A table of surface energy and mean nearest-neighbour distance for films that contain phosphorus

Here we collect the surface energy and mean nearest-neighbour distance of 13 films that contain phosphorus. Every value was calculated with MACE-MPA-0, using MACE.

| crystal | crystal structure | film | surface energy (J/m²) | mean nearest-neighbour distance (Å) |
|---|---|---|---|---|
| Ga5As3P2(100) | Imm2 | 7.9 Å | 0.6 | 2.3828 |
| Ga5As2P3(11-20) | R3m | 7.8 Å | 0.6 | 2.3833 |
| AlGa2P3(100) | Cmc2_1 | 17.5 Å | 0.6 | 2.3584 |
| NbP2(100) | C2/m | 7.7 Å | 1.8 | 2.3934 |
| PtP2(001) | Pa-3 | 5.7 Å | 1.2 | 2.2384 |
| GaP(11-20) | wurtzite | 5.8 Å | 0.6 | 2.3374 |
| Nb2As3P(100) | C2/m | 4.6 Å | 0.9 | 2.6431 |
| InP(110) | zinc blende | 16.9 Å | 0.6 | 2.5589 |
| WP2(010) | Cmc2_1 | 22.2 Å | 1.2 | 2.2736 |
| BP(10-10) | wurtzite | 5.5 Å | 1.4 | 1.8678 |
| CdSnP2(11-20) | R3m | 6.3 Å | 0.5 | 2.5400 |
| InBP2(11-20) | P3m1 | 5.4 Å | 0.0 | 2.0758 |
| Mg3P2(11-20) | P-3m1 | 8.3 Å | 0.8 | 2.5511 |

No crystal here goes above the mean nearest-neighbour distance of Nb2As3P(100), which is 2.6431 Å, or below that of BP(10-10), which is 1.8678 Å. The surface energy does not follow the mean nearest-neighbour distance in any obvious way across this set of crystals. The mean nearest-neighbour distance of Ga5As2P3(11-20), 2.3833 Å, is very close to that of NbP2(100), 2.3934 Å. Their surface energy is not: 0.6 J/m² for Ga5As2P3(11-20) and 1.8 J/m² for NbP2(100).